The table below gives the mean nearest-neighbour distance and surface energy of 21 films with (110) faces. I calculated all values with MEAM in LAMMPS.

```
crystal	crystal structure	film	mean nearest-neighbour distance (Å)	surface energy (J/m²)
Fe4Co(110)	I4/m	9.0 Å	2.461	2.44
FePt(110)	P4/mmm	3.8 Å	2.555	2.73
FePd(110)	P4/mmm	15.3 Å	2.639	2.06
NiPt(110)	P4/mmm	3.8 Å	2.547	2.16
FeCo(110)	CsCl type	4.0 Å	2.420	2.38
CoNi(110)	P4/mmm	5.2 Å	2.441	2.00
Rh(110)	fcc	13.4 Å	2.683	2.92
MnFe2Co(110)	P4mm	8.0 Å	2.434	1.97
FeCo2Ni2(110)	I4/mmm	3.5 Å	2.373	2.08
Pt(110)	fcc	9.8 Å	2.679	2.19
Al4Ni(110)	I4/m	13.0 Å	2.536	1.26
MnCo(110)	CsCl type	9.9 Å	2.405	1.79
CuPt(110)	P4mm	5.8 Å	2.560	1.92
Pd8Mo(110)	I4/mmm	17.4 Å	2.728	1.62
TiN(110)	rock salt	4.5 Å	2.088	2.64
AlNi(110)	CsCl type	12.3 Å	2.490	1.65
Ir(110)	fcc	6.8 Å	2.714	3.06
AlFe(110)	CsCl type	8.1 Å	2.478	1.67
MnNi2(110)	I4/mmm	5.6 Å	2.469	1.82
Nb(110)	bcc	9.3 Å	2.673	2.25
Fe2CoNi(110)	P4/mmm	8.1 Å	2.435	2.02
```

The surface energy is highest for Ir(110) and lowest for Al4Ni(110), with values of 3.06 J/m² and 1.26 J/m². The mean nearest-neighbour distance does not follow the surface energy in any evident way here. Crystals that contain aluminium, of which there are 3, average 1.53 J/m² in surface energy, while the others average 2.23 J/m².